This table gives the formation energy and minimum optical phonon frequency of 7 crystals that contain palladium, as obtained from PET-MAD-S 1.6 calculations carried out in UPET 0.3.1.

| crystal | formation energy (eV/atom) | min. optical phonon at Γ (cm⁻¹) |
|---|---|---|
| Pd2Pb (P6_3/mmc) | -0.1523 | -63.8 |
| ZrPdSi2 (Pmc2_1) | -0.5122 | 29.5 |
| ThPd (Pnma) | -0.8481 | 38.1 |
| La2CdPd2 (P4/mbm) | -0.7987 | 42.1 |
| Pd3PtGe4 (Pm) | -0.4366 | 71.9 |
| PdSe (NiAs type) | -0.2955 | 82.8 |
| ZrTiPd2Sn2 (P-4m2) | -0.7255 | 97.6 |

The formation energy ranges from -0.8481 eV/atom for ThPd to -0.1523 eV/atom for Pd2Pb. No clear trend links the minimum optical phonon frequency to the formation energy in this table. When reading the phonon frequencies, treat any negative value as an imaginary frequency. A structure that shows one is not stable in this form.